Comparing crystals of space group P-4m2 that contain carbon by density, lattice parameter a and band gap

Using r2SCAN+rVV10 in VASP, we calculated the density, lattice parameter a and band gap of 8 crystals of space group P-4m2 that contain carbon, and the results are collected in the table below.

| crystal | density (g/cm³) | a (Å) | band gap (eV) |
|---|---|---|---|
| SiGe2C | 4.7 | 3.5708 | 0.0 |
| HfTaC2 | 10.8 | 3.4591 | 0.0 |
| Si3C | 2.7 | 3.4231 | 0.0 |
| SiPbC2 | 7.7 | 3.3674 | 1.1 |
| SiSnC2 | 5.5 | 3.3010 | 1.4 |
| HfSiC2 | 7.4 | 3.2941 | 0.0 |
| TiSiC2 | 3.5 | 3.1848 | 0.8 |
| GeSiC2 | 4.7 | 3.1516 | 1.8 |

As a loose trend, the lattice parameter a is smaller in those crystals whose band gap is larger. The trend is not without exceptions. The band gap of SiPbC2 is larger than that of HfSiC2, 1.1 eV compared with 0.0 eV, but the lattice parameter a of SiPbC2 is larger: 3.3674 Å against 3.2941 Å. No crystal in the table has a lattice parameter a above that of SiGe2C, which comes to 3.5708 Å, and none falls below that of GeSiC2, at 3.1516 Å.